Crystals of space group Fmmm that contain silicon: lattice parameter c and formation energy

We calculated the lattice parameter c and formation energy of 13 crystals of space group Fmmm that contain silicon with PBEsol, using the unnamed code, and the results are listed below.

```
crystal	c (Å)	formation energy (eV/atom)
HfTaSi	9.0323	-0.7031
TaNbSi	8.6820	-0.6183
TiMoSi	8.5405	-0.6058
ZrMoSi	9.0018	-0.5737
W2MoSi6	13.5711	-0.5020
NbW2Si6	13.6640	-0.4937
VW2Si6	13.4670	-0.4823
NbMoSi	8.5840	-0.4814
TaW2Si6	13.6647	-0.4678
TaMoSi	8.5757	-0.4577
HgSi4	13.0891	0.2802
CdSi4	12.9352	0.2854
AgSi4	11.5474	0.2883
```

The largest lattice parameter c in the table belongs to TaW2Si6 (13.6647 Å). The smallest lattice parameter c belongs to TiMoSi (8.5405 Å). In this table there is no clear relation between lattice parameter c and formation energy.